For 8 point defects in crystals that contain selenium, the defect formation energy and gap between filled and empty levels were calculated at the PBEsol level using GPAW. The results are collected in the following table.

```
crystal       crystal structure                                                              defect  defect formation energy (eV)  gap between filled and empty levels (eV)
MgHgTeSe                   P3m1                                    O interstitial, cell of 37 atoms                         −1.47                                       0.0
ZrHfSe4                       –                          Zr-on-Hf antisite, sheet, cell of 36 atoms                         −0.06                                       0.3
Bi2Sb2Te3Se3                  –                   Se vacancy (site 2 of 3), sheet, cell of 19 atoms                          1.41                                       0.4
Cd2SeS                     P3m1                                  Se-on-S antisite, cell of 36 atoms                          0.12                                       0.7
Bi3SbTe4SeS                   –  Sb-on-Bi antisite (next to 1 Se and 5 Te), sheet, cell of 20 atoms                          0.21                                       0.8
SnSeS                         –                          Se-on-Sn antisite, sheet, cell of 36 atoms                          1.71                                       1.1
GeSe2                      Fdd2                          Ge vacancy (site 1 of 2), cell of 35 atoms                          0.90                                       1.2
MgZn2SeS2                  P3m1                          S vacancy (next to 4 Zn), cell of 23 atoms                          3.71                                       1.5
```

A larger gap between filled and empty levels mostly goes with a higher defect formation energy in this table. An exception: the Sb-on-Bi antisite in Bi3SbTe4SeS has a larger gap between filled and empty levels than the Se vacancy in Bi2Sb2Te3Se3 (0.8 eV and 0.4 eV), but the defect formation energy of the Sb-on-Bi antisite in Bi3SbTe4SeS, 0.21 eV, is lower than that of the Se vacancy in Bi2Sb2Te3Se3, 1.41 eV. The 3 crystals that contain tellurium have a mean gap between filled and empty levels of 0.4 eV. The others have a mean of 1.0 eV. All defects are taken as neutral. Their energies are given for exchange of atoms with the pure elements.